Films with (110) faces: calculated band gap, ionisation energy and electron affinity

The table gives the band gap, ionisation energy and electron affinity of 16 films with (110) faces, all of which I computed at the r2SCAN level using VASP 6.6.1. The structures used here had been relaxed beforehand with PBEsol, a different method.

\begin{tabular}{lrrrrr}
\hline
crystal & crystal structure & film & band gap (eV) & ionisation energy (eV) & electron affinity (eV) \\
\hline
NaBr(110) & rock salt & 16.7 Å & 4.49 & 6.25 & 1.8 \\
SiO2(110) & – & 11 Å, O at the surface & 4.31 & 8.51 & 4.2 \\
SiGeO4(110) & I4\_1md & 8.6 Å & 3.60 & 8.96 & 5.4 \\
SnC(110) & zinc blende & 3.6 Å, H-capped & 3.32 & 5.13 & 1.8 \\
BN(110) & zinc blende & 19.1 Å & 3.14 & 6.94 & 3.8 \\
AlP(110) & zinc blende & 3.9 Å & 2.60 & 6.30 & 3.7 \\
C(110) & diamond & 7.5 Å, H-capped & 2.58 & 3.23 & 0.7 \\
MgS(110) & rock salt & 20.1 Å & 2.34 & 5.25 & 2.9 \\
GeS2(110) & I-42d & 13.8 Å & 2.33 & 6.92 & 4.6 \\
CdTe(110) & zinc blende & 9.2 Å & 1.93 & 5.51 & 3.6 \\
In2IBr(110) & Amm2 & 9.8 Å & 1.57 & 4.92 & 3.3 \\
PbSnS2(110) & P4/mmm & 11.7 Å & 1.27 & 4.30 & 3.0 \\
SnO2(110) & rutile & 13.5 Å & 1.22 & 7.84 & 6.6 \\
SiGe(110) & zinc blende & 11.8 Å, H-capped & 1.21 & 4.61 & 3.4 \\
CdGeP2(110) & I-42d & 8.1 Å & 1.03 & 5.53 & 4.5 \\
Mg2Sn(110) & antifluorite & 11.9 Å & 0.16 & 3.90 & 3.7 \\
\hline
\end{tabular}

I find the highest ionisation energy for SiGeO4(110) and the lowest for C(110), at 8.96 eV and 3.23 eV respectively. As a rule, though not without exceptions, the crystals with a larger electron affinity are also those whose ionisation energy is higher.

Compare Mg2Sn(110) and NaBr(110). The electron affinity of Mg2Sn(110) is larger (3.7 eV against 1.8 eV), but its ionisation energy is lower (3.90 eV against 6.25 eV), contrary to the tendency. The 3 crystals that contain oxygen have a mean ionisation energy of 8.44 eV, against 5.29 eV for the rest.